**Computed formation energy and mean nearest-neighbour distance across crystals of two elements**

We calculate formation energy and mean nearest-neighbour distance for 13 crystals of two elements with r2SCAN, using VASP, and list them below. The mean atomic mass is not a calculated result. It follows from the formula.

| crystal | structure | mean atomic mass (u) | formation energy (eV/atom) | mean nearest-neighbour distance (Å) |
|---|---|---|---|---|
| SiO2 | C222_1 | 20.03 | -3.05 | 1.61 |
| SiO2 | Pbcn | 20.03 | -2.86 | 1.76 |
| ZnCl2 | Pna2_1 | 45.43 | -1.36 | 2.27 |
| VN | rock salt | 32.47 | -1.18 | 2.05 |
| AlCo2 | P-3m1 | 48.28 | -0.36 | 2.43 |
| Ti3Pb | P6_3/mmc | 87.70 | -0.12 | 2.91 |
| Au2Bi | cubic Laves | 200.97 | 0.02 | 3.00 |
| ZrNb2 | cubic Laves | 92.35 | 0.05 | 2.93 |
| Sc3Cu | Cu3Au type | 49.60 | 0.06 | 3.07 |
| InSb | Pmna | 118.29 | 0.09 | 3.03 |
| Hg3Sb2 | Pn-3m | 169.06 | 0.25 | 2.96 |
| GeB4 | R-3m | 23.17 | 0.33 | 1.86 |
| BP | WC type | 20.89 | 0.98 | 2.18 |

Crystals with a larger mean nearest-neighbour distance tend to have a higher mean atomic mass as well. Not every pair follows the rule. The mean nearest-neighbour distance of Sc3Cu is larger than that of Hg3Sb2, 3.07 Å against 2.96 Å, yet its mean atomic mass, 49.60 u, is lower than that of Hg3Sb2, 169.06 u. The crystals Au2Bi and InSb have nearly the same mean nearest-neighbour distance, 3.00 Å and 3.03 Å, but clearly different mean atomic masses, 200.97 u and 118.29 u. The mean nearest-neighbour distance is largest for Sc3Cu, at 3.07 Å, and smallest for SiO2 (C222_1), at 1.61 Å.